Below you'll find band gap on the k-point mesh and formation energy for 18 crystals of space group Cm that contain oxygen. These are calculated values (PBE+U, run in VASP). Gaps under 0.1 eV are given as zero.

| crystal | gap on the k-point mesh (eV) | formation energy (eV/atom) |
|---|---|---|
| CsNi2As6O18 | 0.00 | -1.587 |
| Sr4V2BiO9 | 0.00 | -2.765 |
| Na8Mn2Cu3O10 | 0.21 | -1.561 |
| Mn3GaInO6 | 0.54 | -2.048 |
| Li4Co3Sn5O16 | 0.78 | -1.951 |
| NaTi3MnO8 | 0.83 | -3.056 |
| Cs6MnFeO5 | 0.95 | -1.454 |
| Ba3V2AlO9 | 1.30 | -2.976 |
| V2WO8 | 1.41 | -2.239 |
| Cs4FeSbO5 | 1.51 | -1.659 |
| Rb2VW3O12 | 1.53 | -2.339 |
| NaTi3CoO8 | 1.56 | -2.904 |
| SrVFeO4 | 1.63 | -2.381 |
| K2V2Al2O7 | 1.74 | -2.562 |
| Sr5CoSn3O12 | 1.77 | -2.582 |
| Fe11AgO17 | 2.09 | -1.584 |
| MgV2Pb3O9 | 2.36 | -2.164 |
| LuMn4B3O10 | 2.94 | -2.691 |

Comparing the band gap on the k-point mesh with the formation energy across the table, there is no clear pattern.